Calculations with LAK in VASP gave the maximum atomic spin moments of 12 crystals with the Heusler structure, which are collected in this table. All crystals were taken in structures that had already been relaxed with PBEsol. The mean atomic mass was obtained from the formula of each crystal, not from the calculations.

| crystal | max. spin moment of an atom (μB) | mean atomic mass (u) |
|---|---|---|
| TbGaAg2 | 5.8 | 111.10 |
| MnRh2Sn | 4.0 | 94.87 |
| MnCoSn2 | 3.5 | 87.82 |
| TiMnRh2 | 4.0 | 77.16 |
| MnInCu2 | 4.0 | 74.21 |
| InFeCo2 | 3.1 | 72.13 |
| MnInNi2 | 3.9 | 71.79 |
| FeCo2Ge | 3.1 | 61.59 |
| MnCo2Ge | 3.3 | 61.36 |
| MnGaCo2 | 3.2 | 60.63 |
| FeCo2Si | 3.1 | 50.45 |
| AlFeCo2 | 2.9 | 50.17 |

- Of the crystals in the table, TbGaAg2 had the largest maximum atomic spin moment, at 5.8 μB, and AlFeCo2 the smallest, at 2.9 μB.
- Crystals with a higher mean atomic mass mostly had a larger maximum atomic spin moment as well.
- The tendency did not hold for InFeCo2 and MnCo2Ge. InFeCo2 had a mean atomic mass of 72.13 u and a maximum atomic spin moment of 3.1 μB, while MnCo2Ge had 61.36 u and 3.3 μB, so the higher mean atomic mass came with the smaller maximum atomic spin moment.
- Averaged over the 7 crystals that contain cobalt, the maximum atomic spin moment was 3.2 μB. For the rest it was 4.3 μB.